## Change in volume per atom and distance to the site's neighbours in a set of point defects in crystals that contain nitrogen

For 15 point defects in crystals that contain nitrogen, I computed the change in volume per atom and distance to the site's neighbours with MACE 0.3.16 at the MACE-MPA-0 level, and the results are collected in the following table.

```
crystal    crystal structure                                              defect  change in volume (%)  mean distance to neighbours (Å)
BN                  wurtzite                          Si-doped, cell of 36 atoms                 3.111                            1.692
NbN                  WC type                           S-doped, cell of 36 atoms                 2.309                            2.360
Hf4CN3                  Cmmm                           O-doped, cell of 32 atoms                 0.313                            2.361
ZrN                     Cmcm  12.5% C, −1.5% biaxial strain in the (11-20) plane                 0.374                            2.279
Hf4Nb2CN5              P-3m1                                               20% O                 0.463                            2.330
InAlN2                  P3m1                                            12.5% Si                -0.626                            1.840
Ti2N                P4_2/mnm                           C-doped, cell of 24 atoms                 0.733                            2.098
MoN                 P6_3/mmc                          Sb-doped, cell of 32 atoms                 2.638                            2.353
Nb2PN               P6_3/mmc                                            12.5% Se                 0.803                            2.608
Zr2Hf5N7                C2/m                                             7.14% O                 0.355                            2.365
AlGa2N3                   Cm                                            16.7% Mg                 0.946                            2.067
Ti2CN                   R-3m                                               25% P                 7.113                            2.300
Hf3InN4                Pm-3m                           P-doped, cell of 32 atoms                 2.361                            2.439
AlN                 wurtzite                          Mn-doped, cell of 72 atoms                 0.468                            2.025
AlGa5N6                 P3m1                                             5.56% O                 0.624                            2.056
```

In this table, the distance to the site's neighbours and the change in volume per atom show no clear relation to each other.